Crystals that contain calcium: net spin moment per atom and formation energy

For 19 crystals that contain calcium I ran PBEsol calculations in Quantum ESPRESSO 7.5. The table shows the resulting net spin moment per atom and formation energy. The average atomic mass is fixed by the formula, so it doesn't depend on the calculations.

```
crystal              net moment per atom (μB)  mean atomic mass (u)  formation energy (eV/atom)
Ca2VGeO6 (P4/mmm)                       0.087                 29.97                      -2.554
Ca2MnZnO6 (P4/mmm)                      0.196                 29.65                      -1.933
Ca2CoCl2O2 (I4/mmm)                     0.316                 34.57                      -2.122
SrCaHfMnO6 (Pmmm)                       0.300                 45.71                      -2.855
Ca2MnFeSi2 (P-4m2)                      0.518                 41.18                      -0.412
Ca2Mn3O8 (C2/m)                         0.692                 28.69                      -2.291
CaFe2S2O (Pmmn)                         1.105                 38.65                      -1.193
CaZrRu2O6 (R32)                         0.189                 42.94                      -1.957
Ca2MnNiO6 (P4/mmm)                      0.253                 28.98                      -1.966
CaCd9Co2 (P6/mmm)                       0.208                 97.47                       0.075
CaRuO3 (I4/mcm)                         0.072                 37.83                      -1.875
Ca4RhIrO8 (C2/m)                        0.108                 41.67                      -2.110
CaMgCr4O8 (F-43m)                       0.857                 28.60                      -2.258
CaFe2O4 (I4_1/amd)                      0.000                 30.82                      -1.739
Ca2TiVO6 (P4/mmm)                       0.054                 27.50                      -3.010
SrCaTiRuO6 (Pmmm)                       0.014                 37.26                      -2.566
CaRhO3 (Cmcm)                           0.194                 38.20                      -1.795
CaNiCl5 (C2/c)                          0.028                 39.43                      -1.286
CaLi9Co2 (P6/mmm)                       0.244                 18.37                       0.276
```

The net spin moment per atom ranges from 0.000 μB for CaFe2O4 up to 1.105 μB for CaFe2S2O. I can't see any clear relation between the net spin moment per atom and the formation energy in this table. The 3 crystals that contain iron have a mean net spin moment per atom of 0.541 μB, the others one of 0.238 μB.

These results don't settle whether each crystal can be made, and some of them are purely hypothetical.